## Results for crystals that contain sodium: densities of states near the Fermi level

I calculated the densities of states near the Fermi level of 9 crystals that contain sodium with PBE+D3(BJ), using CP2K, and the values are collected below. The crystal structures had been relaxed with PBEsol before these calculations. The mean atomic mass is not a calculated result but follows from the formula.

```json
[
  {"crystal": "NaAlSi (P4/nmm)", "mean atomic mass (u)": 26.0, "DOS within 0.2 eV of the Fermi level (states/eV per atom)": 0.13},
  {"crystal": "Na4SrCS (P-6m2)", "mean atomic mass (u)": 32.0, "DOS within 0.2 eV of the Fermi level (states/eV per atom)": 0.18},
  {"crystal": "NaAg4P2 (R-3m)", "mean atomic mass (u)": 73.8, "DOS within 0.2 eV of the Fermi level (states/eV per atom)": 0.28},
  {"crystal": "NaAg4Bi2 (R-3m)", "mean atomic mass (u)": 124.6, "DOS within 0.2 eV of the Fermi level (states/eV per atom)": 0.28},
  {"crystal": "NaAg4Sb2 (R-3m)", "mean atomic mass (u)": 99.7, "DOS within 0.2 eV of the Fermi level (states/eV per atom)": 0.28},
  {"crystal": "NaAg4As2 (R-3m)", "mean atomic mass (u)": 86.3, "DOS within 0.2 eV of the Fermi level (states/eV per atom)": 0.30},
  {"crystal": "BaNa2BrN (P4/mmm)", "mean atomic mass (u)": 55.4, "DOS within 0.2 eV of the Fermi level (states/eV per atom)": 0.31},
  {"crystal": "NaAg4Sn2 (R-3m)", "mean atomic mass (u)": 98.8, "DOS within 0.2 eV of the Fermi level (states/eV per atom)": 0.39},
  {"crystal": "NaLiO4 (P2/m)", "mean atomic mass (u)": 15.7, "DOS within 0.2 eV of the Fermi level (states/eV per atom)": 0.91}
]
```

At the top of the range in density of states near the Fermi level is NaLiO4 with 0.91 states/eV per atom, at the bottom NaAlSi with 0.13 states/eV per atom. Across these crystals, the density of states near the Fermi level shows no clear dependence on the mean atomic mass.